Crystals of space group P-3m1: band gaps

Below are band gaps for 6 crystals of space group P-3m1. These are calculated values, obtained with PBEsol+D3(BJ) in VASP. The crystal structures were relaxed beforehand with PBE+D3(BJ). Mean atomic masses are given from the formula and are not calculation results.

| crystal | mean atomic mass (u) | band gap (eV) |
|---|---|---|
| In2SeS | 85 | 0.46 |
| Sn3Te2Se4 | 103 | 0.00 |
| Ga2TeSe | 87 | 0.18 |
| MgB2H8 | 5 | 4.57 |
| MgB2F8 | 18 | 8.07 |
| MgB2Cl8 | 30 | 3.46 |

The largest band gap is found for MgB2F8, with 8.07 eV. The smallest is found for Sn3Te2Se4, with 0.00 eV. Where the band gap is larger, the mean atomic mass is mostly lower. MgB2F8 and MgB2H8 go against this tendency. MgB2F8 has the larger band gap of the two (8.07 eV against 4.57 eV). Yet its mean atomic mass is higher: 18 u against 5 u. Of the crystals listed, 3 contain selenium. Their mean band gap is 0.21 eV, against 5.37 eV for the others.